## Calculated change in volume per atom and distance to the site's neighbours of point defects in crystals that contain boron

For 9 point defects in crystals that contain boron, I ran PBE+D3(BJ) calculations in VASP 6.6.1 and collected the change in volume per atom and distance to the site's neighbours in the table below.

\begin{tabular}{lrrrr}
\hline
crystal & crystal structure & defect & change in volume (\%) & mean distance to neighbours (Å) \\
\hline
GaBPN & P-6m2 & 25\% O & -7.5 & 1.9203 \\
AlB2SbP2 & P3m1 & Si-doped, cell of 24 atoms & -3.6 & 2.0330 \\
AlBPN & P-6m2 & 8.33\% Ti, +1.5\% biaxial strain in the (0001) plane & -2.2 & 1.8998 \\
ScB3N4 & Imm2 & 16.7\% Si & 0.0 & 1.6922 \\
GaB3P2N2 & Cm & S-doped, cell of 32 atoms & 0.1 & 1.9021 \\
Al2B2AsPN2 & P-6m2 & Te-doped, cell of 32 atoms & 0.6 & 2.0369 \\
BN & I-4m2 & 6.25\% Si, −2\% biaxial strain in the (001) plane & 2.2 & 1.6895 \\
AlBN2 & Cm & Hg-doped, cell of 36 atoms & 2.3 & 2.1718 \\
LaB2C2 & P4/mbm & 25\% P & 10.1 & 1.8660 \\
\hline
\end{tabular}

In this table the distance to the site's neighbours and the change in volume per atom show no clear relation.